The table below gives the distance to the site's neighbours and substitution energy of 10 tin-doped crystals, calculated with PET-MAD-S 1.6 in UPET 0.3.1.

| crystal | crystal structure | defect | mean distance to neighbours (Å) | substitution energy (eV) |
|---|---|---|---|---|
| GaInPt | half-Heusler | Sn-doped, cell of 24 atoms | 2.7321 | 0.1 |
| Ga3Te4 | I4_1/amd | Sn-doped, cell of 28 atoms | 3.0216 | 0.3 |
| NiSi2 | fluorite | Sn-doped, cell of 24 atoms | 2.4467 | 1.6 |
| CdAgSb | half-Heusler | Sn-doped, cell of 24 atoms | 2.8484 | 0.1 |
| Cu3SbS4 | I-42m | Sn-doped, cell of 32 atoms | 2.4322 | -1.1 |
| HgTe | zinc blende | Sn-doped, cell of 32 atoms | 2.7483 | 1.5 |
| ScNbIr6B | F-43m | Sn-doped, cell of 36 atoms | 2.8805 | 1.4 |
| ZrAl2Ga | I4/mmm | Sn-doped, cell of 36 atoms | 2.9750 | 0.6 |
| La4BiSb | I4mm | Sn-doped, cell of 30 atoms | 3.3998 | 0.8 |
| Al6Ge5 | R-3c | Sn-doped, cell of 44 atoms | 2.7477 | 0.6 |

At 3.3998 Å, the distance to the site's neighbours of Sn-doped La4BiSb is the largest in the table. The distance to the site's neighbours of Sn-doped Cu3SbS4, at 2.4322 Å, is the smallest. There is no evident connection here between distance to the site's neighbours and substitution energy. A nearly identical distance to the site's neighbours need not mean a similar substitution energy, as Sn-doped GaInPt (2.7321 Å, 0.1 eV) and Sn-doped HgTe (2.7483 Å, 1.5 eV) show.